Below are volume per atom and band gap of 8 crystals of space group C2/m, calculated with HISS using the unnamed code. Mean atomic masses are from the formulas, not from the runs.

| crystal | volume per atom (Å³) | band gap (eV) | mean atomic mass (u) |
|---|---|---|---|
| TaIr5 | 14.4 | 0.00 | 190.3 |
| TaPd5 | 15.0 | 0.00 | 118.8 |
| SnPb3S4 | 25.9 | 0.63 | 108.6 |
| NiCuPd2Sn4 | 18.7 | 0.00 | 101.2 |
| AlGa2Au3O6 | 11.6 | 2.12 | 71.1 |
| Pd3PtSi8 | 15.5 | 0.00 | 61.6 |
| AlGa2Ag3O6 | 11.5 | 3.20 | 48.8 |
| AlGa2Cu3O6 | 10.5 | 3.84 | 37.8 |

In the series AlGa2Cu3O6 3.84 eV, AlGa2Ag3O6 3.20 eV, AlGa2Au3O6 2.12 eV, the band gap decreases with every step down the group. Where the band gap is larger, the mean atomic mass is mostly lower. SnPb3S4 breaks the pattern relative to Pd3PtSi8, with a larger band gap (0.63 eV vs 0.00 eV) but a higher mean atomic mass (108.6 u vs 61.6 u). The band gap averages 3.05 eV over the 3 crystals that contain oxygen and 0.13 eV over the rest.